For 6 crystals of space group Pmm2 that contain oxygen, we calculated the band gaps with LDA, using GPAW, and the results are collected in the table below. Before these calculations, the structures had been relaxed with r2SCAN. The mean atomic mass listed here is fixed by the formula and is therefore not an outcome of the calculations. The calculations do not establish that every crystal listed here can be made, and a few of them exist only on paper.

| crystal | band gap (eV) | mean atomic mass (u) |
|---|---|---|
| Rb2TaNbO6 | 2.228 | 54.08 |
| Li2TaNbO6 | 2.490 | 38.37 |
| TlMo2BiO6 | 0.000 | 70.13 |
| K2In2TeSO2 | 0.000 | 62.44 |
| K2TaNbO6 | 1.741 | 44.80 |
| Na2TaNbO6 | 2.108 | 41.58 |

- In general, the band gap is smaller where the mean atomic mass is higher, although the trend is not strict.
- Compare Rb2TaNbO6 with K2TaNbO6. The mean atomic mass is higher for Rb2TaNbO6 (54.08 u against 44.80 u), but the band gap of Rb2TaNbO6 is larger (2.228 eV against 1.741 eV).
- The series Li2TaNbO6 2.490 eV, Na2TaNbO6 2.108 eV, K2TaNbO6 1.741 eV, Rb2TaNbO6 2.228 eV, in which a single element moves down its group, shows no monotonic change in the band gap.